Below are 11 crystals of two elements. We calculated their minimum direct gaps with LAK, using VASP 6.6.1. The crystal structures were relaxed beforehand with another method, PBEsol. The mean atomic mass is not a calculated result. It follows from the formula.

| crystal | structure | minimum direct gap (eV) | mean atomic mass (u) |
|---|---|---|---|
| CdTe | wurtzite | 1.493 | 120 |
| GeTe | R3m | 0.287 | 100 |
| OsS2 | Pa-3 | 0.461 | 85 |
| CaTe | rock salt | 3.149 | 84 |
| CdO | rock salt | 1.738 | 64 |
| ZnS | wurtzite | 3.399 | 49 |
| FeS2 | Pnnm | 1.795 | 40 |
| ScN | rock salt | 1.465 | 29 |
| TiO2 | P6_222 | 4.141 | 27 |
| LiCl | rock salt | 7.829 | 21 |
| Si3N4 | P31c | 5.808 | 20 |

Compare the mean atomic mass and minimum direct gap columns. Mostly, where the mean atomic mass is higher, the minimum direct gap is smaller. The trend is not strict. For CaTe the mean atomic mass is 84 u, for ScN it is 29 u. So CaTe has the higher mean atomic mass. But the minimum direct gap of CaTe (3.149 eV) is larger than that of ScN (1.465 eV).